# The mean nearest-neighbour distance and density of crystals with the cubic perovskite structure that contain fluorine

For 6 crystals with the cubic perovskite structure that contain fluorine, the mean nearest-neighbour distance and density were calculated with PBE+U, using VASP, and are collected in the table below. Unlike the other columns, the mean atomic mass comes from the formula alone and was not calculated.

```
crystal,mean nearest-neighbour distance (Å),mean atomic mass (u),density (g/cm³)
CsMgF3,2.2996,43,4.6
KNiF3,2.1936,31,3.9
CsMnF3,2.3813,49,4.8
KZnF3,2.2058,32,4.0
CsCaF3,2.4815,46,4.0
RbNiF3,2.2291,40,4.8
```

There is a general trend in the table. When the mean atomic mass is higher, the mean nearest-neighbour distance is in most cases larger as well. The trend does not hold for CsMnF3 and CsCaF3. Although CsMnF3 has the higher mean atomic mass, 49 u compared with 46 u, its mean nearest-neighbour distance of 2.3813 Å is smaller than that of CsCaF3, 2.4815 Å. The largest mean nearest-neighbour distance belongs to CsCaF3, at 2.4815 Å. The smallest mean nearest-neighbour distance belongs to KNiF3, at 2.1936 Å.